Results for point defects in crystals that contain ruthenium: distance to the site's neighbours and change in volume per atom

For 9 point defects in crystals that contain ruthenium, the distance to the site's neighbours and change in volume per atom given here were obtained from calculations with PBEsol, performed in the unnamed code.

| crystal | crystal structure | defect | mean distance to neighbours (Å) | change in volume (%) |
|---|---|---|---|---|
| RuO2 | rutile | 12.5% Cd | 2.179 | 3.508 |
| Al2CuRu | P4/mmm | Sn-doped, cell of 32 atoms | 2.818 | 1.699 |
| SrRu2O6 | P-31m | Mn-doped, cell of 27 atoms | 1.869 | −1.056 |
| AlRu | CsCl type | 6.25% Gd | 2.796 | 3.303 |
| SrRuO3 | Cmcm | 16.7% N | 1.881 | 1.267 |
| Ta6NbCu2Ru5 | Pm | Mn-doped, cell of 28 atoms | 2.801 | −0.637 |
| NiRuSiGe | P2_1 | 12.5% Au | 2.736 | 1.438 |
| BaRuO3 | P6_3/mmc | Sb-doped, cell of 30 atoms | 2.001 | 2.575 |
| Ti2Al2RhIrRu2 | I4mm | Co-doped, cell of 32 atoms | 2.766 | −0.798 |

Among the crystals in the table, Sn-doped Al2CuRu has the largest distance to the site's neighbours, at 2.818 Å, and Mn-doped SrRu2O6 has the smallest distance to the site's neighbours, at 1.869 Å. The values given here reveal no systematic dependence of the change in volume per atom on the distance to the site's neighbours.